# Computed density, formation energy and mean nearest-neighbour distance of crystals of space group P4mm that contain phosphorus

We compute the density, formation energy and mean nearest-neighbour distance of 7 crystals of space group P4mm that contain phosphorus with SevenNet-l3i5, using SevenNet, and collect the results in the table.

```
crystal    density (g/cm³)  formation energy (eV/atom)  mean nearest-neighbour distance (Å)
EuPd2AsP               8.4                     -0.8601                               2.5674
BaPd2AsP               6.8                     -0.8204                               2.6547
SrPd2AsP               7.0                     -0.7943                               2.6054
CaPd2AsP               6.5                     -0.7907                               2.5305
Ba2VPN4                5.5                     -0.5869                               2.0676
Mn2Cu2AsP              7.3                     -0.1244                               2.3473
Zn2Ni2AsP              7.2                     -0.1133                               2.4210
```

The formation energy reaches its maximum for Zn2Ni2AsP (-0.1133 eV/atom) and its minimum for EuPd2AsP (-0.8601 eV/atom). A higher formation energy tends to go with a smaller mean nearest-neighbour distance in this set. One exception involves Zn2Ni2AsP and Ba2VPN4. The formation energy of Zn2Ni2AsP is higher (-0.1133 eV/atom against -0.5869 eV/atom), but its mean nearest-neighbour distance is larger (2.4210 Å against 2.0676 Å). Averaged over the 4 crystals that contain palladium, the formation energy comes to -0.8164 eV/atom, against -0.2749 eV/atom for the rest. The series CaPd2AsP -0.7907 eV/atom, SrPd2AsP -0.7943 eV/atom, BaPd2AsP -0.8204 eV/atom shows a steady fall in the formation energy as the element changes down its group.